The table below gives the effective electron mass and band gap of 9 crystals that contain oxygen, calculated with r2SCAN in VASP 6.6.1. Keep in mind that the structures were not relaxed with the same method: the relaxation was done with PBE. Unlike the other columns, the mean atomic mass needs no calculation, since the formula alone fixes it.

```
crystal    structure  mean atomic mass (u)  electron mass (mₑ)  band gap (eV)
RbAgO         I4/mmm                    70                 0.6            1.7
MgTeO             R3                    56                 0.5            0.5
MgSiO3           R32                    20                 0.4            5.7
Lu3GaO6           R3                    69                 0.4            4.6
Hf2SiSnO8      I-4m2                    53                 0.6            3.9
Zr3HfO8           P2                    48                 1.5            4.8
Zr2TiSiO8      I-4m2                    32                 1.6            4.0
CsAgO         I4/mmm                    86                 0.5            1.8
NbPb2SbO6       Amm2                    73                 0.8            1.7
```

The band gap runs from 0.5 eV for MgTeO up to 5.7 eV for MgSiO3. A larger band gap usually goes with a lower mean atomic mass in this table. This is a tendency, and it has exceptions. A counterexample is CsAgO, which has a larger band gap than MgTeO (1.8 eV against 0.5 eV) and still a mean atomic mass that is higher (86 u against 56 u). Averaged over the 3 crystals that contain silicon, the band gap is 4.5 eV, compared with 2.5 eV for the remaining ones.